# The product of resistivity and mean free path and longitudinal speed of sound of crystals that contain hafnium

We computed the product of resistivity and mean free path and longitudinal speed of sound of 9 crystals that contain hafnium at the r2SCAN level in the unnamed code, and the table gathers the values.

\begin{tabular}{lrr}
\hline
crystal & resistivity × mean free path (×10⁻¹⁶ Ω m²) & longitudinal speed of sound (km/s) \\
\hline
HfTi2CN2 (P-3m1) & 9.90 & 7.8 \\
HfTiSi4 (F222) & 12.19 & 6.9 \\
HfTiSi2Ge2 (F222) & 12.99 & 6.0 \\
Hf2TaC2N (P3m1) & 13.40 & 6.3 \\
HfTiN (Pmn2\_1) & 14.71 & 6.1 \\
Hf2PC (P-3m1) & 15.39 & 5.2 \\
HfZn3 (Fm-3m) & 16.85 & 4.0 \\
HfWSi (P3m1) & 22.17 & 4.1 \\
Hf2CO (P-3m1) & 23.23 & 5.4 \\
\hline
\end{tabular}

Hf2CO has the largest product of resistivity and mean free path in the table, at 23.23 ×10⁻¹⁶ Ω m², and HfTi2CN2 has the smallest product of resistivity and mean free path, at 9.90 ×10⁻¹⁶ Ω m². The product of resistivity and mean free path and the longitudinal speed of sound largely run against each other here: a larger product of resistivity and mean free path usually comes with a lower longitudinal speed of sound.

One departure concerns Hf2CO and HfZn3. With 23.23 ×10⁻¹⁶ Ω m², Hf2CO has a larger product of resistivity and mean free path than HfZn3 with 16.85 ×10⁻¹⁶ Ω m², but its longitudinal speed of sound is higher: 5.4 km/s compared with 4.0 km/s. The mean product of resistivity and mean free path is 12.45 ×10⁻¹⁶ Ω m² among the 4 entries that contain titanium and 18.21 ×10⁻¹⁶ Ω m² among those that do not.